Table of lattice parameter a, shear modulus and elastic constant C12 for crystals with the Heusler structure

Calculated values of the lattice parameter a, shear modulus and elastic constant C12 for 7 crystals with the Heusler structure are collected in the table. The calculations used PET-OMat-S in UPET.

```
crystal	a (Å)	shear modulus (GPa)	C12 (GPa)
AlCu2Ag	6.0772	24.26	115.58
Al2FeRh	5.8707	102.83	124.83
MnPd2Sn	6.4222	23.29	119.26
Al2NiPt	5.9946	42.49	162.45
FeCo2Si	5.6182	66.03	167.70
TiZnNi2	5.8663	41.27	149.75
Mn2CrSn	6.0660	45.40	19.15
```

In most cases, a crystal with a higher elastic constant C12 has a smaller lattice parameter a. Compare MnPd2Sn with Mn2CrSn. The elastic constant C12 of MnPd2Sn is higher (119.26 GPa against 19.15 GPa), while its lattice parameter a is larger (6.4222 Å against 6.0660 Å). FeCo2Si has the highest elastic constant C12 in the table, 167.70 GPa, and Mn2CrSn the lowest, 19.15 GPa.